### Computed density of states near the Fermi level, work function and surface energy of selected films with (001) faces

Listed here are 8 films with (001) faces together with their density of states near the Fermi level, work function and surface energy. The values come from PBEsol calculations run in VASP 6.6.1.

| crystal | crystal structure | film | DOS within 0.2 eV of the Fermi level (states/eV per atom) | work function (eV) | surface energy (J/m²) |
|---|---|---|---|---|---|
| BeAu(001) | P2_13 | 9.3 Å | 0.27 | 4.83 | 1.347 |
| NiPdSiGe(001) | P2_1/m | 12.0 Å | 0.39 | 4.62 | 1.467 |
| TiTa2N3(001) | I4/mmm | 19.5 Å | 0.43 | 3.03 | 1.235 |
| CuS2(001) | Pa-3 | 11.4 Å | 0.45 | 5.18 | 0.297 |
| Hf2Ti3N5(001) | Immm | 15.3 Å | 0.49 | 3.62 | 3.158 |
| TaGaAs(001) | C2 | 11.3 Å | 0.52 | 4.19 | 1.755 |
| NbPdSi(001) | Pnma | 3.7 Å | 0.73 | 4.28 | 2.361 |
| Mn2Co(001) | Fmmm | 12.0 Å | 1.94 | 4.96 | 3.302 |

At 1.94 states/eV per atom, the density of states near the Fermi level of Mn2Co(001) is the highest in the set. At the other end is BeAu(001), with 0.27 states/eV per atom. As a rule, the surface energy is higher where the density of states near the Fermi level is higher, though the trend is not strict. One exception is CuS2(001). Its density of states near the Fermi level of 0.45 states/eV per atom is higher than the 0.27 states/eV per atom of BeAu(001), but its surface energy, 0.297 J/m², is lower than that of BeAu(001), 1.347 J/m².